Point defects in crystals that contain germanium: calculated change in volume per atom, maximum atomic spin moment and distance to the site's neighbours

Using GPAW with PBEsol, I obtained change in volume per atom, maximum atomic spin moment and distance to the site's neighbours for 6 point defects in crystals that contain germanium. These are listed in the table.

\begin{tabular}{lrrrrr}
\hline
crystal & crystal structure & defect & change in volume (\%) & max. spin moment of an atom (μB) & mean distance to neighbours (Å) \\
\hline
Ge3N4 & P31c & S-doped, cell of 28 atoms & 2.642 & 0.15 & 2.3481 \\
GeO2 & P3\_221 & 11.1\% Al & 1.042 & 0.14 & 1.7651 \\
VGe3 & Pm-3n & 8.33\% Si & -1.444 & 1.28 & 2.8805 \\
SiGe & R3m & 25\% Mn, +2.4\% biaxial strain in the (0001) plane & -2.647 & 2.94 & 2.3917 \\
Co2Ge & Pnma & 25\% As & 0.314 & 0.56 & 2.4389 \\
WGe2 & I4/mmm & Mn-doped, cell of 27 atoms & -0.874 & 1.06 & 2.6761 \\
\hline
\end{tabular}

In most cases I see a larger maximum atomic spin moment go along with a larger distance to the site's neighbours. This does not hold for Mn-doped WGe2 and SiGe with 25% Mn. Although Mn-doped WGe2 has the larger distance to the site's neighbours (2.6761 Å against 2.3917 Å), its maximum atomic spin moment of 1.06 μB is smaller than that of SiGe with 25% Mn, 2.94 μB.